The table below lists the transverse speed of sound, longitudinal speed of sound and band gap of 7 crystals that contain selenium, as calculated with PBEsol in GPAW. Band gaps calculated with PBEsol are usually smaller than measured ones.

| crystal | structure | transverse speed of sound (km/s) | longitudinal speed of sound (km/s) | band gap (eV) |
|---|---|---|---|---|
| Pb3Se2S | P-3m1 | 1.950 | 3.45 | 0.000 |
| PbSe | rock salt | 1.876 | 3.33 | 0.212 |
| NiSe | zinc blende | 1.333 | 4.33 | 0.000 |
| Ca4Se3S | Pm-3m | 3.165 | 5.33 | 1.967 |
| HfSiSe | P4/nmm | 3.110 | 5.20 | 0.000 |
| SrZrSeO2 | P4/mmm | 3.454 | 6.08 | 1.797 |
| Ba4Se3O | Pm-3m | 2.227 | 3.88 | 1.281 |

Crystals with a larger band gap tend, on the whole, to have a higher transverse speed of sound as well. An exception is PbSe compared with HfSiSe: its band gap is larger, 0.212 eV against 0.000 eV, yet its transverse speed of sound, 1.876 km/s, is lower than the 3.110 km/s of HfSiSe.